The table below lists the c-axis phonon-limited resistivity at 300 K, basal-plane Drude plasma energy, density of states near the Fermi level and basal-plane product of resistivity and mean free path of 8 crystals that contain tantalum, all calculated with PBEsol in the unnamed plane-wave code.

```
crystal   structure  c-axis phonon-limited resistivity at 300 K (μΩ cm)  basal-plane Drude plasma energy (eV)  DOS within 0.2 eV of the Fermi level (states/eV per atom)  basal-plane product of resistivity and mean free path (×10⁻¹⁶ Ω m²)
TaNi2Si2     I4/mmm                                                20.8                                   3.7                                                       0.50                                                                14.60
TaNi         P4/nmm                                                19.5                                   5.2                                                       0.54                                                                 9.06
TaPd         P4/nmm                                                24.9                                   5.4                                                       0.55                                                                 9.70
TaPt         P4/nmm                                                27.0                                   5.6                                                       0.47                                                                10.32
TaPt         P4/mmm                                                 9.9                                   6.7                                                       0.55                                                                 8.05
TaRh         P4/mmm                                                11.5                                   7.4                                                       0.74                                                                 6.22
TaAu         P4/mmm                                                19.6                                   7.6                                                       0.69                                                                 6.02
TaIr         P4/mmm                                                13.5                                   7.7                                                       0.72                                                                 6.08
```

The highest density of states near the Fermi level in the table belongs to TaRh (0.74 states/eV per atom), and the lowest to TaPt (P4/nmm) (0.47 states/eV per atom). In general, the density of states near the Fermi level falls as the basal-plane product of resistivity and mean free path rises, though not in every case. The trend does not hold for TaRh and TaAu. Although the basal-plane product of resistivity and mean free path of TaRh is larger (6.22 ×10⁻¹⁶ Ω m² compared with 6.02 ×10⁻¹⁶ Ω m²), its density of states near the Fermi level of 0.74 states/eV per atom is higher than the 0.69 states/eV per atom of TaAu. The series TaNi 0.54 states/eV per atom, TaPd 0.55 states/eV per atom, TaPt (P4/nmm) 0.47 states/eV per atom shows no steady trend in the density of states near the Fermi level as one element moves down its group.